The table lists outward shift of the neighbours and maximum shift of a host atom for 13 point defects in crystals that contain molybdenum. All values were calculated with PET-MAD-S 1.6 in UPET.

```
crystal       crystal structure                                                                 defect  mean outward shift of neighbours (Å)  max. shift of a host atom (Å)
TiNb2Mo4                   Fmm2                                    Nb-on-Ti antisite, cell of 28 atoms                                 0.010                          0.031
W4MoC5                       Cm                              C vacancy (site 4 of 5), cell of 29 atoms                                 0.029                          0.046
MoSi3C4                    P3m1                      Mo-on-Si antisite (site 2 of 3), cell of 32 atoms                                 0.084                          0.088
MoP                     WC type  P vacancy, +1.2% biaxial strain in the (0001) plane, cell of 35 atoms                                 0.044                          0.092
HfMoAs2                    Imm2                   As vacancy (next to 4 Hf and 2 Mo), cell of 35 atoms                                −0.049                          0.100
MoN                      P6_3mc                             Mo vacancy (site 2 of 2), cell of 31 atoms                                 0.017                          0.113
Nb2Mo2Si5Ge3               Amm2                             Ge vacancy (site 3 of 3), cell of 35 atoms                                −0.026                          0.128
HfTiMo2Si4                 C2/m                                    Mo-on-Ti antisite, cell of 32 atoms                                −0.027                          0.133
KAgMo2C2                  P-6m2                                           Mo vacancy, cell of 23 atoms                                 0.127                          0.145
MoB4                       Immm                                           Mo vacancy, cell of 24 atoms                                −0.070                          0.146
NbPd2MoSi2               Pmn2_1                                    Si-on-Nb antisite, cell of 24 atoms                                −0.024                          0.153
Zr3MoC4                    R-3m                      Mo-on-Zr antisite (site 1 of 2), cell of 32 atoms                                −0.065                          0.251
NiMoP2                 P6_3/mmc                                     Mo-on-P antisite, cell of 32 atoms                                 0.166                          0.297
```

Knowing the maximum shift of a host atom of a crystal here does not help to guess its outward shift of the neighbours. The outward shift of the neighbours ranges from −0.070 Å for the Mo vacancy in MoB4 to 0.166 Å for the Mo-on-P antisite in NiMoP2. Compare the Mo vacancy in KAgMo2C2 and the Mo vacancy in MoB4. The maximum shift of a host atom is almost equal (0.145 Å, 0.146 Å). The outward shift of the neighbours is not (0.127 Å, −0.070 Å).